Calculated transverse speed of sound and estimated Vickers hardness of crystals of space group Pm

For this numerical experiment the transverse speed of sound and estimated Vickers hardness of 13 crystals of space group Pm were calculated with SevenNet-l3i5, using SevenNet, and the results are collected in the following table.

```
crystal	transverse speed of sound (km/s)	estimated Vickers hardness (GPa)
Al3GaPN3	4.222	10
AlIn3N4	3.156	9
Si5Sn3	2.645	4
In2AsP	2.323	4
Si3Ge11Sn2	2.356	4
In6SbAs3P2	2.117	3
Si2Ge11Sn3	2.158	3
GaInAsN	1.957	3
Ga4In2Sb3As2P	2.050	3
Al3In5Sb5P3	2.069	3
AlGa2In5Sb5P3	1.981	3
GaIn3As2N2	1.737	3
Al5GaSb5As	2.061	3
```

The transverse speed of sound spans a range from 1.737 km/s for GaIn3As2N2 up to 4.222 km/s for Al3GaPN3. The estimated Vickers hardness and the transverse speed of sound broadly rise together: crystals whose estimated Vickers hardness is higher usually also have a higher transverse speed of sound. If only the 6 crystals that contain arsenic are considered, the average transverse speed of sound is 2.041 km/s, whereas the other crystals give an average of 2.655 km/s.